Listed below are 7 crystals that contain magnesium, each with its shear modulus, bulk modulus, maximum zone-centre phonon frequency without LO shift and minimum optical phonon frequency, all calculated with PET-MAD-S 1.6 as implemented in UPET 0.3.1.

<table>
<tr><th>crystal</th><th>structure</th><th>shear modulus (GPa)</th><th>bulk modulus (GPa)</th><th>max. phonon at Γ, no LO shift (cm⁻¹)</th><th>min. optical phonon at Γ (cm⁻¹)</th></tr>
<tr><td>MgAl2AgAu2</td><td>P-3m1</td><td>33</td><td>96.5</td><td>264</td><td>56</td></tr>
<tr><td>Mg3Zn5Te8</td><td>Pm</td><td>18</td><td>41.6</td><td>286</td><td>26</td></tr>
<tr><td>MgZn3Sb2S</td><td>P4/mmm</td><td>21</td><td>53.0</td><td>292</td><td>-151</td></tr>
<tr><td>Mg3Hg3Te4Se2</td><td>P3m1</td><td>14</td><td>41.1</td><td>293</td><td>16</td></tr>
<tr><td>MgHg3SeS3</td><td>Pm</td><td>15</td><td>52.5</td><td>330</td><td>18</td></tr>
<tr><td>MgAl2Se4</td><td>spinel</td><td>32</td><td>70.3</td><td>384</td><td>92</td></tr>
<tr><td>Mg5Cd3S8</td><td>P-42m</td><td>19</td><td>59.5</td><td>394</td><td>56</td></tr>
</table>

Of the crystals listed, MgAl2Se4 has the highest minimum optical phonon frequency, at 92 cm⁻¹, and MgZn3Sb2S the lowest minimum optical phonon frequency, at -151 cm⁻¹. The table shows a broad tendency for the bulk modulus to follow the minimum optical phonon frequency: where the minimum optical phonon frequency is higher, the bulk modulus is usually higher too. Mg3Zn5Te8 departs from this tendency. Its minimum optical phonon frequency is higher than that of MgZn3Sb2S (26 cm⁻¹ against -151 cm⁻¹), yet its bulk modulus is lower (41.6 GPa against 53.0 GPa). Separating out the 3 crystals that contain sulfur gives a mean minimum optical phonon frequency of -26 cm⁻¹ for this group and 48 cm⁻¹ for the others.

Negative values in the table of phonon frequencies should be read as imaginary frequencies. Their presence shows that the structure, as given, is not stable.